## Table of crystals that contain iron with net spin moment per atom, Fermi velocity and density

We calculated the net spin moment per atom, Fermi velocity and density of 7 crystals that contain iron. The method was PBE+rVV10L. The calculations ran in VASP 6.6.1. The mean atomic mass comes from the formula alone. No calculation was needed for it.

```
crystal,structure,net moment per atom (μB),mean Fermi velocity (×10⁵ m/s),density (g/cm³),mean atomic mass (u)
ZnCrAlFe,P4mm,1.204,2.4,6.3,50.1
ZnCrGaFe,P4mm,1.218,2.6,7.6,60.7
ZnCrInFe,P4mm,1.301,2.7,7.9,72.0
ZnCrTlFe,P4mm,1.337,2.6,10.0,94.4
FeNi,P4/mmm,1.606,4.7,8.5,57.3
FePt,P4/mmm,1.632,5.1,15.0,125.5
FeCo,CsCl type,2.267,3.9,8.4,57.4
```

The Fermi velocity and the net spin moment per atom tend to rise together. There may be exceptions. Not every pair follows the trend. For ZnCrInFe, the Fermi velocity is 2.7 ×10⁵ m/s and the net spin moment per atom is 1.301 μB. For ZnCrTlFe, they are 2.6 ×10⁵ m/s and 1.337 μB. So ZnCrInFe has the higher Fermi velocity but the smaller net spin moment per atom. The net spin moment per atom ranges from 1.204 μB for ZnCrAlFe to 2.267 μB for FeCo.